## Films that contain cadmium: ionisation energy, surface energy and band gap

For 9 films that contain cadmium, the table gives the ionisation energy, surface energy and band gap that GPAW 26.7.0 with local orbitals yields at the PBEsol level.

```
crystal	crystal structure	film	ionisation energy (eV)	surface energy (J/m²)	band gap (eV)
MgCdS2(11-20)	P3m1	4.1 Å	6.57	0.52	3.034
CdS(11-20)	wurtzite	4.1 Å	6.19	0.44	2.502
Zn2Cd3S5(010)	Cm	7.9 Å	6.08	0.53	1.923
CdSe(10-10)	wurtzite	11.2 Å	5.75	0.37	1.176
ZnCdTeSe(11-20)	P3m1	4.3 Å	5.73	0.25	2.659
CdHgTeS(11-20)	P3m1	4.4 Å	5.53	0.23	1.994
Cd2SeS(110)	P4/mmm	5.5 Å	5.42	0.37	0.697
Zn2CdTe2Se(11-20)	P3m1	6.4 Å	5.41	0.35	1.768
Cd2HgTe2Se(11-20)	P3m1	4.5 Å	5.28	0.27	1.891
```

The table places Zn2Cd3S5(010) at the top in surface energy, with 0.53 J/m², and CdHgTeS(11-20) at the bottom, with 0.23 J/m². Where the ionisation energy is higher, the surface energy is usually higher too. An exception is ZnCdTeSe(11-20), whose ionisation energy of 5.73 eV is higher than that of Cd2SeS(110) (5.42 eV), while its surface energy, 0.25 J/m², is lower than that of Cd2SeS(110), 0.37 J/m². Another exception involves CdHgTeS(11-20) and Zn2CdTe2Se(11-20). Although the ionisation energy of CdHgTeS(11-20) is higher (5.53 eV against 5.41 eV), the surface energy of CdHgTeS(11-20) is lower than that of Zn2CdTe2Se(11-20) (0.23 J/m² against 0.35 J/m²). The 4 crystals that contain tellurium have a mean surface energy of 0.28 J/m², the others one of 0.45 J/m².